Shear modulus and minimum direct gap for a set of crystals that contain magnesium

Listed below are 11 crystals that contain magnesium with their shear modulus and minimum direct gap. The values were calculated in GPAW at the PBEsol level.

```
crystal        structure  shear modulus (GPa)  minimum direct gap (eV)
Mg2Hg2SeS3          P3m1                 15.2                    0.182
MgHg2Te3           I-4m2                 13.0                    0.203
SrMgGe      half-Heusler                 19.8                    0.856
Mg2CdTe2Se          P3m1                 13.5                    1.120
CsMg4As2P         P4/mmm                 20.7                    1.196
Mg2TeS               R3m                 14.3                    1.399
BaMg2As2           P-3m1                 35.0                    1.422
MgAl2Se4          spinel                 27.5                    1.770
Mg2GeO4            I-42d                 32.9                    3.239
MgH2              rutile                 32.6                    4.413
K2MgH2F2          I4/mmm                 21.6                    4.672
```

No crystal in the table had a shear modulus above that of BaMg2As2, which was 35.0 GPa, or below that of MgHg2Te3, which was 13.0 GPa. The minimum direct gap tended to follow the shear modulus. Crystals whose shear modulus was higher generally showed a larger minimum direct gap. BaMg2As2 and K2MgH2F2 went against this. With a shear modulus of 35.0 GPa, BaMg2As2 exceeded K2MgH2F2, at 21.6 GPa, yet the minimum direct gap of BaMg2As2 was 1.422 eV and thus smaller than the 4.672 eV of K2MgH2F2. Averaged over the 3 crystals that contain tellurium, the shear modulus was 13.6 GPa. For the rest it was 25.7 GPa. These calculations did not establish that all of the crystals can be made. Some of them have been described only on paper.